Table of Fermi velocity, minimum optical phonon frequency and volume per atom for crystals that contain copper

For 14 crystals that contain copper I ran WC calculations in SIESTA to get the Fermi velocity, minimum optical phonon frequency and volume per atom. The values are in the table. Mean atomic masses follow from the formulas alone.

```
crystal               mean Fermi velocity (×10⁵ m/s)  min. optical phonon at Γ (cm⁻¹)  volume per atom (Å³)  mean atomic mass (u)
CuPtSn2 (P-3m1)                                  9.4                            100.5                  19.6                   124
LaInCu2 (Heusler)                                5.4                             91.2                  19.3                    95
CdCuS2 (C2/m)                                    5.1                             59.6                  18.4                    60
CuAgPdBi (F-43m)                                 8.0                             93.0                  17.8                   122
MgCuS2 (C2/m)                                    4.4                             72.3                  17.0                    38
CuAgPdSb (F-43m)                                 8.5                            103.5                  16.7                   100
GaCuSeO (R3m)                                    3.0                            -55.0                  16.4                    57
CuAu3 (Cu3Au type)                               9.4                             95.3                  15.8                   164
Cu2Ru (antifluorite)                             2.4                            183.1                  15.1                    76
TiCu3 (Fm-3m)                                    3.3                            179.4                  12.4                    60
Al2CoCu (P4/mmm)                                 4.4                            156.4                  12.2                    44
AlNiCu2 (F-43m)                                  8.1                            191.3                  11.7                    53
TiCuO2 (R-3m)                                    3.1                            116.7                  11.0                    36
CoCu (R-3m)                                      3.5                            131.1                  11.0                    61
```

AlNiCu2 has the highest minimum optical phonon frequency in the table (191.3 cm⁻¹), and GaCuSeO has the lowest minimum optical phonon frequency (-55.0 cm⁻¹). The volume per atom and the minimum optical phonon frequency tend to move in opposite directions in this table, although a few rows break the pattern. Compare CuPtSn2 and GaCuSeO. The volume per atom of CuPtSn2 is larger (19.6 Å³ against 16.4 Å³), and still its minimum optical phonon frequency is higher (100.5 cm⁻¹ against -55.0 cm⁻¹). Similar volume per atom, different minimum optical phonon frequency: CuAgPdSb has 16.7 Å³ and 103.5 cm⁻¹, GaCuSeO has 16.4 Å³ and -55.0 cm⁻¹.

Negative values in this phonon table are imaginary frequencies. If a structure has one, I take it that the structure is not stable as it stands here.